Listed below are 10 titanium interstitials, each with its defect formation energy and gap between filled and empty levels as calculated with r2SCAN in VASP.

| crystal | crystal structure | defect | defect formation energy (eV) | gap between filled and empty levels (eV) |
|---|---|---|---|---|
| Ba2TiPbO6 | P4mm | Ti interstitial, cell of 31 atoms | −1.7 | 1.61 |
| Ta2O5 | Cmmm | Ti interstitial, cell of 29 atoms | 0.5 | 0.59 |
| ZrTiPb2O6 | Pmm2 | Ti interstitial, cell of 31 atoms | 1.7 | 0.43 |
| Zr2HfTiO8 | I-4 | Ti interstitial, cell of 25 atoms | 1.6 | 0.42 |
| ZrTi2GeO8 | Cm | Ti interstitial, cell of 37 atoms | 0.7 | 0.37 |
| ZrTi3O8 | Pm | Ti interstitial, cell of 25 atoms | 0.4 | 0.25 |
| HfTiAl4O10 | Amm2 | Ti interstitial, cell of 49 atoms | 2.0 | 0.15 |
| BaTiSi3O9 | P-6c2 | Ti interstitial, cell of 29 atoms | 3.1 | 0.08 |
| Cd2SnO4 | Pbam | Ti interstitial, cell of 29 atoms | 1.8 | 0.07 |
| TiSn3S8 | R-3m | Ti interstitial, cell of 25 atoms | −2.2 | 0.00 |

No clear connection between the defect formation energy and the gap between filled and empty levels appears in these data. Across the table, the gap between filled and empty levels is largest for the Ti interstitial in Ba2TiPbO6 (1.61 eV) and smallest for the Ti interstitial in TiSn3S8 (0.00 eV).